## Fermi velocity, mean nearest-neighbour distance and density for a set of crystals that contain carbon

Below are the Fermi velocity, mean nearest-neighbour distance and density of 6 crystals that contain carbon. All values were calculated with r2SCAN, using VASP 6.6.1.

| crystal | structure | mean Fermi velocity (×10⁵ m/s) | mean nearest-neighbour distance (Å) | density (g/cm³) |
|---|---|---|---|---|
| ZrVC2 | R3m | 2.85 | 1.9881 | 5.0 |
| NbWCN | P3m1 | 3.91 | 2.1954 | 11.7 |
| HfMoC2 | P-3m1 | 3.92 | 2.2627 | 10.4 |
| TiVC2 | Pmmm | 4.08 | 2.0886 | 5.1 |
| VWC2 | P-6m2 | 4.92 | 2.0430 | 9.5 |
| MoC | Cmcm | 6.19 | 2.1330 | 7.9 |

A larger mean nearest-neighbour distance generally goes with a higher density. HfMoC2 and NbWCN run against this tendency. HfMoC2 has the larger mean nearest-neighbour distance, 2.2627 Å against 2.1954 Å, but its density, 10.4 g/cm³, is lower than the 11.7 g/cm³ of NbWCN. The mean nearest-neighbour distance ranges from 1.9881 Å for ZrVC2 to 2.2627 Å for HfMoC2.